## A look at substitution energy, change in volume per atom and distance to the site's neighbours in point defects in crystals that contain silicon

Here are 7 point defects in crystals that contain silicon, with their substitution energy, change in volume per atom and distance to the site's neighbours as calculated with PET-MAD-S 1.6 using UPET.

```
crystal,crystal structure,defect,substitution energy (eV),change in volume (%),mean distance to neighbours (Å)
BaSi2,P4_332,"La-doped, cell of 24 atoms",-0.1,-1.987,3.2918
Li2Si,R-3m,"Cd-doped, cell of 24 atoms",0.4,0.264,2.9175
TiSi2,Cmcm,"Zr-doped, cell of 30 atoms",0.0,1.931,2.7321
SiGe,wurtzite,"Bi-doped, cell of 36 atoms",1.5,2.078,2.6384
SrSi2,P4_332,"Ge-doped, cell of 24 atoms",-0.1,0.607,2.4550
CoSi2,I4/mmm,"Sn-doped, −1.2% biaxial strain in the (001) plane, cell of 24 atoms",1.8,2.770,2.4123
Si4SnC5,Cm,"B-doped, cell of 30 atoms",1.4,1.525,2.0073
```

As a rule, substitution energy and change in volume per atom rise together in this table. Not every pair fits. With a substitution energy of 0.4 eV, Cd-doped Li2Si is ahead of Zr-doped TiSi2 at 0.0 eV, but its change in volume per atom of 0.264 % is smaller than the 1.931 % of Zr-doped TiSi2. Energies of the defects, all neutral, are given for atoms exchanged with the pure elements.